Below you will find 7 films with (111) faces. Their work function, density of states near the Fermi level and mean nearest-neighbour distance were calculated with r2SCAN, and GPAW 26.7.0 was the program used.

| crystal | film | work function (eV) | DOS within 0.2 eV of the Fermi level (states/eV per atom) | mean nearest-neighbour distance (Å) |
|---|---|---|---|---|
| Ta2V7(111) | 8 Å, Ta at the surface | 3.16 | 1.49 | 2.5360 |
| Sn(111) | 8 Å, Sn at the surface | 3.77 | 0.61 | 3.1967 |
| SnSb2(111) | 8 Å, Sb at the surface | 4.60 | 0.55 | 3.3433 |
| ScTi2(111) | 8 Å, Ti at the surface | 4.08 | 1.15 | 3.1133 |
| Al(111) | 9 Å, Al at the surface | 4.09 | 0.43 | 2.8247 |
| V7W2(111) | 8 Å, W at the surface | 4.09 | 1.05 | 2.4674 |
| Sc(111) | 8 Å, Sc at the surface | 3.74 | 2.09 | 3.2535 |

A quick scan shows that the density of states near the Fermi level ranges from 0.43 states/eV per atom for Al(111) up to 2.09 states/eV per atom for Sc(111). Next, compare work function and density of states near the Fermi level. In this table, a larger work function usually goes along with a lower density of states near the Fermi level. Exceptions do occur, such as SnSb2(111) compared with Al(111). With 4.60 eV against 4.09 eV, SnSb2(111) has the larger work function, but its density of states near the Fermi level (0.55 states/eV per atom) is higher than that of Al(111) (0.43 states/eV per atom). Compare Sn(111) and Sc(111): their work function is nearly the same (3.77 eV and 3.74 eV), but their density of states near the Fermi level differs clearly (0.61 states/eV per atom and 2.09 states/eV per atom).